Listed here are 12 elemental crystals with their elastic constant C13, elastic constant C12, transverse speed of sound and elastic constant C44. The values were calculated with LDA, using VASP.

```json
[
  {"crystal": "S", "structure": "P3_221", "C13 (GPa)": 22, "C12 (GPa)": 9.24, "transverse speed of sound (km/s)": 2.1, "C44 (GPa)": 22.02},
  {"crystal": "Se", "structure": "P3_221", "C13 (GPa)": 37, "C12 (GPa)": 14.65, "transverse speed of sound (km/s)": 2.1, "C44 (GPa)": 47.87},
  {"crystal": "Se", "structure": "P3_121", "C13 (GPa)": 37, "C12 (GPa)": 15.19, "transverse speed of sound (km/s)": 2.1, "C44 (GPa)": 47.75},
  {"crystal": "Y", "structure": "hcp", "C13 (GPa)": 28, "C12 (GPa)": 23.35, "transverse speed of sound (km/s)": 2.3, "C44 (GPa)": 24.66},
  {"crystal": "Ge", "structure": "I4/mmm", "C13 (GPa)": 37, "C12 (GPa)": 45.07, "transverse speed of sound (km/s)": 2.7, "C44 (GPa)": 40.79},
  {"crystal": "Si", "structure": "I4/mmm", "C13 (GPa)": 48, "C12 (GPa)": 61.90, "transverse speed of sound (km/s)": 4.5, "C44 (GPa)": 50.29},
  {"crystal": "Zr", "structure": "P6/mmm", "C13 (GPa)": 56, "C12 (GPa)": 86.51, "transverse speed of sound (km/s)": 2.5, "C44 (GPa)": 29.18},
  {"crystal": "Hf", "structure": "P6/mmm", "C13 (GPa)": 58, "C12 (GPa)": 90.60, "transverse speed of sound (km/s)": 2.1, "C44 (GPa)": 49.41},
  {"crystal": "Ti", "structure": "P6/mmm", "C13 (GPa)": 67, "C12 (GPa)": 99.17, "transverse speed of sound (km/s)": 3.5, "C44 (GPa)": 53.42},
  {"crystal": "C", "structure": "P6_3/mmc", "C13 (GPa)": -3, "C12 (GPa)": 209.61, "transverse speed of sound (km/s)": 12.3, "C44 (GPa)": 4.78},
  {"crystal": "Co", "structure": "hcp", "C13 (GPa)": 153, "C12 (GPa)": 210.12, "transverse speed of sound (km/s)": 3.7, "C44 (GPa)": 119.31},
  {"crystal": "Ru", "structure": "hcp", "C13 (GPa)": 213, "C12 (GPa)": 227.03, "transverse speed of sound (km/s)": 4.1, "C44 (GPa)": 211.73}
]
```

- As a rule, though not without exceptions, the crystals whose elastic constant C12 is higher also have the higher transverse speed of sound.
- The tendency does not hold for Hf and Ge. With an elastic constant C12 of 90.60 GPa, Hf exceeds Ge (45.07 GPa), while its transverse speed of sound of 2.1 km/s is lower than the 2.7 km/s of Ge.
- Ti and Si also depart from the tendency: Ti has the higher elastic constant C12 (99.17 GPa against 61.90 GPa), yet its transverse speed of sound of 3.5 km/s is lower than the 4.5 km/s of Si.
- With an elastic constant C12 of 209.61 GPa, C nearly matches Co (210.12 GPa). Its transverse speed of sound of 12.3 km/s, however, is clearly different from the 3.7 km/s of Co.